### Calculated band gap on the k-point mesh and maximum atomic spin moment of crystals of space group P-1 that contain oxygen

We calculated the band gap on the k-point mesh and maximum atomic spin moment of 11 crystals of space group P-1 that contain oxygen. The method was r2SCAN, and the runs were done in VASP. All structures had already been relaxed with PBE+U. The values here were calculated on those structures. Zero stands for any gap under 0.1 eV.

| crystal | gap on the k-point mesh (eV) | max. spin moment of an atom (μB) |
|---|---|---|
| Cs4NiO3 | 0.9 | 1.4 |
| VAg2O2F | 0.0 | 1.8 |
| NaVGe3O8 | 1.1 | 1.8 |
| VCu3I6O18 | 0.2 | 1.9 |
| Na4VTeO6 | 0.4 | 2.4 |
| VCrMoO7 | 1.9 | 2.8 |
| Mn3Tl2O7 | 1.3 | 2.9 |
| K2Na2Mn3O6 | 0.3 | 3.5 |
| Mg7FeGe4O16 | 0.8 | 3.6 |
| FeCu4As2O10 | 0.0 | 4.0 |
| LaMnW2O8 | 0.8 | 4.4 |

LaMnW2O8 has the largest maximum atomic spin moment here, 4.4 μB. Cs4NiO3 has the smallest, 1.4 μB. Now compare the maximum atomic spin moment with the band gap on the k-point mesh. In this table there is no clear relation between them.